## Calculated volume per atom and band gap of crystals that contain oxygen

For 18 crystals that contain oxygen we calculated the volume per atom and band gap with PBE+D3, using CP2K. The results are collected in the table below.

| crystal | structure | volume per atom (Å³) | band gap (eV) |
|---|---|---|---|
| Al2SiO5 | C2/c | 8.58 | 5.651 |
| AlHO2 | Cmc2_1 | 7.98 | 5.437 |
| CaMgC2O6 | R-3 | 11.05 | 5.118 |
| Ca2Li2Mg2O5 | P-3m1 | 10.71 | 4.193 |
| Ba3Zn3AsPTeO14 | P3 | 15.41 | 2.216 |
| Na2O | antifluorite | 13.94 | 2.033 |
| LuGaIn2O6 | R3 | 12.54 | 1.876 |
| LuGa2InO6 | P-3m1 | 12.09 | 1.584 |
| BaAu2O4 | I4_1/a | 15.98 | 1.424 |
| In2O3 | R-3 | 13.99 | 0.953 |
| Sr2In2O5 | Ima2 | 16.16 | 0.946 |
| SnO2 | P4_2/mnm | 12.66 | 0.395 |
| Sr3GeO | Pm-3m | 26.09 | 0.000 |
| La2CuO4 | I4/mmm | 14.53 | 0.000 |
| Sr2CuO3 | Immm | 14.81 | 0.000 |
| Bi2TeO2 | I4/mmm | 20.86 | 0.000 |
| KTlSeO | Pmm2 | 28.02 | 0.000 |
| BaGeSO2 | P4/mmm | 16.51 | 0.000 |

Broadly speaking, the volume per atom and the band gap move in opposite directions: where the former is larger, the latter is usually smaller. This tendency is not without exceptions. Ba3Zn3AsPTeO14 has a larger volume per atom than SnO2 (15.41 Å³ against 12.66 Å³), yet its band gap is larger (2.216 eV against 0.395 eV). A further exception is Sr2In2O5: its volume per atom of 16.16 Å³ is larger than that of La2CuO4 (14.53 Å³), yet its band gap, 0.946 eV, is larger than the 0.000 eV found for La2CuO4.